Table of volume per atom, Young's modulus and Fermi velocity for crystals of two elements

The following table gives calculated values for 10 crystals of two elements: the volume per atom, Young's modulus and Fermi velocity, obtained with PBEsol in SIESTA. The mean atomic mass is not a result of the calculations. It follows directly from the chemical formula.

| crystal | structure | mean atomic mass (u) | volume per atom (Å³) | Young's modulus (GPa) | mean Fermi velocity (×10⁵ m/s) |
|---|---|---|---|---|---|
| SnO2 | fluorite | 50.2 | 11.273 | 166.62 | 1.5 |
| SbO2 | fluorite | 51.3 | 12.408 | 149.42 | 3.7 |
| Al3Ni | Cu3Au type | 34.9 | 13.715 | 126.82 | 7.1 |
| SnN | rock salt | 66.4 | 14.455 | 151.89 | 8.2 |
| AuPd3 | Cu3Au type | 129.1 | 15.122 | 136.53 | 2.9 |
| CuS | zinc blende | 47.8 | 17.150 | 34.15 | 5.1 |
| Mg3Pd | Cu3Au type | 44.8 | 18.126 | 76.62 | 10.3 |
| In2Rh | antifluorite | 110.8 | 20.970 | 83.77 | 8.4 |
| CuTe | zinc blende | 95.6 | 25.146 | 11.22 | 6.1 |
| YTl3 | Cu3Au type | 175.5 | 25.670 | 53.39 | 7.3 |

As a tendency, a larger volume per atom goes with a lower Young's modulus. A few crystals may depart from it. An exception can be seen in In2Rh and CuS. With a volume per atom of 20.970 Å³ against 17.150 Å³, In2Rh has the larger volume per atom, and still its Young's modulus is higher: 83.77 GPa against 34.15 GPa for CuS. The highest Young's modulus belongs to SnO2, at 166.62 GPa. The lowest Young's modulus belongs to CuTe, at 11.22 GPa.